For 12 crystals that contain tin, the table gives the band gap and effective electron mass as calculated with PBE+D3 in SIESTA. The crystal structures had been relaxed beforehand with PBE. Mean atomic masses are given by the formula of each crystal and are not calculated results.

| crystal | structure | band gap (eV) | mean atomic mass (u) | electron mass (mₑ) |
|---|---|---|---|---|
| Sn2Bi2O7 | Fd-3m | 2.73 | 69.76 | 0.399 |
| Mg2SiSnN4 | I-4 | 2.13 | 31.43 | 0.247 |
| KLaSn2O6 | P4/mmm | 0.93 | 51.14 | 0.171 |
| Cs2SnPbI6 | P4/m | 1.02 | 135.31 | 0.161 |
| Si4GeSnN8 | Pm | 2.83 | 29.70 | 0.466 |
| Cs2CdSnI6 | P4/m | 0.76 | 125.83 | 0.357 |
| NaLaSn2O6 | P4/mmm | 1.10 | 49.53 | 0.182 |
| Si2Ge3SnN8 | Pm | 2.01 | 36.06 | 0.295 |
| Si3SnO8 | Imm2 | 2.86 | 27.58 | 0.355 |
| LiLaSn2O6 | P4/mmm | 1.19 | 47.93 | 0.189 |
| Si3SnO8 | Immm | 2.86 | 27.58 | 0.351 |
| SnSiO4 | P-42_1m | 1.53 | 35.13 | 0.263 |

A higher mean atomic mass is, for the most part, accompanied by a smaller band gap. Sn2Bi2O7 and LiLaSn2O6 depart from this pattern. The mean atomic mass is higher for Sn2Bi2O7 (69.76 u) than for LiLaSn2O6 (47.93 u), yet the band gap of Sn2Bi2O7, at 2.73 eV, is larger than the 1.19 eV found for LiLaSn2O6. One element changing down its group gives the series LiLaSn2O6 1.19 eV, NaLaSn2O6 1.10 eV, KLaSn2O6 0.93 eV, and in it the band gap falls without interruption. The mean band gap is 2.37 eV for the 6 crystals that contain silicon and 1.29 eV for the others.